## Computed density of states near the Fermi level, change in volume per atom and distance to the site's neighbours across point defects in crystals that contain tungsten

Calculations with r2SCAN in VASP 6.6.1 gave the density of states near the Fermi level, change in volume per atom and distance to the site's neighbours shown here. The set covers 17 point defects in crystals that contain tungsten.

| crystal | crystal structure | defect | DOS within 0.4 eV of the Fermi level (states/eV per atom) | change in volume (%) | mean distance to neighbours (Å) |
|---|---|---|---|---|---|
| WMoN2 | P-6m2 | 11.1% Sn | 0.4 | 7.5 | 2.823 |
| WMoSi4 | Cmme | 12.5% Ge | 0.1 | 1.6 | 2.640 |
| NbWMo | P3m1 | 25% Ag | 0.7 | 0.9 | 2.815 |
| WMo2 | CdI2 type | 16.7% Zr | 0.5 | 1.5 | 2.790 |
| TaWMo2P4 | Pmm2 | 6.25% B | 0.3 | −1.3 | 2.393 |
| HfWN | P31m | 16.7% C | 0.3 | 0.5 | 2.175 |
| W3Mo5N8 | P-6m2 | 4.17% S | 0.4 | 1.8 | 2.320 |
| W2Si3Ge | Cm | 16.7% Ga | 0.2 | 0.0 | 2.658 |
| NbW2CN2 | Amm2 | 25% O | 0.4 | 1.3 | 2.259 |
| TaW | Cmmm | Hf-doped, cell of 32 atoms | 0.8 | 0.5 | 2.829 |
| AlWMo2 | Heusler | 12.5% Hg | 0.8 | 1.0 | 2.784 |
| W3Mo | R-3m | 20% Cr, +1% biaxial strain in the (0001) plane | 0.5 | −0.7 | 2.723 |
| W | bcc | Re-doped, cell of 32 atoms | 0.5 | −0.3 | 2.741 |
| Ta2W2Si5Ge3 | Pm | 10% Al | 0.2 | 0.7 | 2.708 |
| HfWN2 | P-6 | 16.7% Mo | 0.2 | −0.1 | 2.022 |
| TaWAs2 | Pmm2 | 25% Nb | 0.4 | 0.1 | 2.599 |
| W5Mo3 | C2/m | 11.1% Re | 0.5 | −0.2 | 2.728 |

No clear trend links the change in volume per atom to the distance to the site's neighbours here.